Results for tellurium vacancies: outward shift of the neighbours, maximum shift of a host atom and density of states near the Fermi level

Below are the outward shift of the neighbours, maximum shift of a host atom and density of states near the Fermi level of 12 tellurium vacancies. All values were calculated with rev-vdW-DF2 in VASP.

```
crystal     crystal structure                                                defect  mean outward shift of neighbours (Å)  max. shift of a host atom (Å)  DOS within 0.4 eV of the Fermi level (states/eV per atom)
CdSnTeSe                  R3m                          Te vacancy, cell of 27 atoms                                  0.69                           0.71                                                      0.255
TiWMo2Te8                Pmm2  Te vacancy (next to 1 Mo and 2 Ti), cell of 23 atoms                                  0.27                           0.53                                                      0.265
NbWTe4                  P-6m2           Te vacancy (next to 3 Nb), cell of 23 atoms                                  0.25                           0.43                                                      0.276
NbMoTe4                 P-6m2           Te vacancy (next to 3 Nb), cell of 23 atoms                                  0.25                           0.43                                                      0.287
GaGe2SbTe5               P3m1           Te vacancy (next to 3 Ga), cell of 35 atoms                                  0.30                           0.30                                                      0.320
CrMoTe4                 P-6m2           Te vacancy (next to 3 Cr), cell of 23 atoms                                  0.43                           1.63                                                      0.344
NbW3Te8                    Pm            Te vacancy (site 3 of 8), cell of 23 atoms                                 -0.04                           0.22                                                      0.419
AlBiSb2Te5               P3m1            Te vacancy (site 3 of 5), cell of 35 atoms                                 -0.37                           0.37                                                      0.421
HfTe2               CdI2 type                          Te vacancy, cell of 26 atoms                                  0.31                           0.32                                                      0.422
PtTeSe                   P3m1                          Te vacancy, cell of 26 atoms                                  0.03                           0.10                                                      0.434
PtTe                     R-3m                          Te vacancy, cell of 27 atoms                                 -0.01                           0.20                                                      0.503
PtMoTe4                 P-6m2           Te vacancy (next to 3 Mo), cell of 23 atoms                                  0.00                           0.05                                                      0.593
```

The lowest density of states near the Fermi level in the table belonged to the Te vacancy in CdSnTeSe (0.255 states/eV per atom), the highest to the Te vacancy in PtMoTe4 (0.593 states/eV per atom). Crystals with a higher density of states near the Fermi level mostly had a smaller maximum shift of a host atom. The Te vacancy in CrMoTe4 and the Te vacancy in NbWTe4 went against this. The Te vacancy in CrMoTe4 had the higher density of states near the Fermi level, 0.344 states/eV per atom against 0.276 states/eV per atom, but its maximum shift of a host atom, 1.63 Å, was larger than the 0.43 Å of the Te vacancy in NbWTe4. Another pair that did not follow the tendency was the Te vacancy in AlBiSb2Te5 and the Te vacancy in GaGe2SbTe5. The Te vacancy in AlBiSb2Te5 had the higher density of states near the Fermi level (0.421 states/eV per atom versus 0.320 states/eV per atom), but its maximum shift of a host atom was larger, at 0.37 Å against 0.30 Å. Taken as a group, the 3 crystals that contain platinum averaged 0.510 states/eV per atom in density of states near the Fermi level, the remaining ones 0.334 states/eV per atom.